### Table of mean nearest-neighbour distance, formation energy and density for crystals of space group P6_3/mmc

Below are calculated values of mean nearest-neighbour distance, formation energy and density for 11 crystals of space group P6_3/mmc. The calculations used r2SCAN+rVV10 in VASP 6.6.1. The mean atomic mass is not a calculated result. It follows from the formula.

```json
[
  {"crystal": "Ir3W", "mean atomic mass (u)": 190, "mean nearest-neighbour distance (Å)": 2.71, "formation energy (eV/atom)": -0.36, "density (g/cm³)": 21.931},
  {"crystal": "Nb2Al3Pt", "mean atomic mass (u)": 77, "mean nearest-neighbour distance (Å)": 2.63, "formation energy (eV/atom)": -0.78, "density (g/cm³)": 8.212},
  {"crystal": "HfSe2", "mean atomic mass (u)": 112, "mean nearest-neighbour distance (Å)": 2.69, "formation energy (eV/atom)": -1.35, "density (g/cm³)": 7.364},
  {"crystal": "TaS2", "mean atomic mass (u)": 82, "mean nearest-neighbour distance (Å)": 2.47, "formation energy (eV/atom)": -1.26, "density (g/cm³)": 6.984},
  {"crystal": "Nb2Al3Ni", "mean atomic mass (u)": 54, "mean nearest-neighbour distance (Å)": 2.57, "formation energy (eV/atom)": -0.59, "density (g/cm³)": 6.104},
  {"crystal": "Ti3GaC2", "mean atomic mass (u)": 40, "mean nearest-neighbour distance (Å)": 2.22, "formation energy (eV/atom)": -0.98, "density (g/cm³)": 5.284},
  {"crystal": "SnC", "mean atomic mass (u)": 65, "mean nearest-neighbour distance (Å)": 2.06, "formation energy (eV/atom)": 1.26, "density (g/cm³)": 5.260},
  {"crystal": "TlI", "mean atomic mass (u)": 166, "mean nearest-neighbour distance (Å)": 3.42, "formation energy (eV/atom)": -0.80, "density (g/cm³)": 5.223},
  {"crystal": "Ti3AlC2", "mean atomic mass (u)": 32, "mean nearest-neighbour distance (Å)": 2.23, "formation energy (eV/atom)": -0.93, "density (g/cm³)": 4.265},
  {"crystal": "MgB", "mean atomic mass (u)": 18, "mean nearest-neighbour distance (Å)": 2.06, "formation energy (eV/atom)": 0.25, "density (g/cm³)": 2.224},
  {"crystal": "LiB", "mean atomic mass (u)": 9, "mean nearest-neighbour distance (Å)": 1.93, "formation energy (eV/atom)": -0.22, "density (g/cm³)": 1.363}
]
```

Crystals with a larger mean nearest-neighbour distance mostly have a higher mean atomic mass as well. The tendency has exceptions. Compare Ti3AlC2 with SnC. The mean nearest-neighbour distance of Ti3AlC2 is larger, at 2.23 Å versus 2.06 Å. Its mean atomic mass, at 32 u versus 65 u, is lower all the same. TlI has the largest mean nearest-neighbour distance in the table, at 3.42 Å. LiB has the smallest, at 1.93 Å.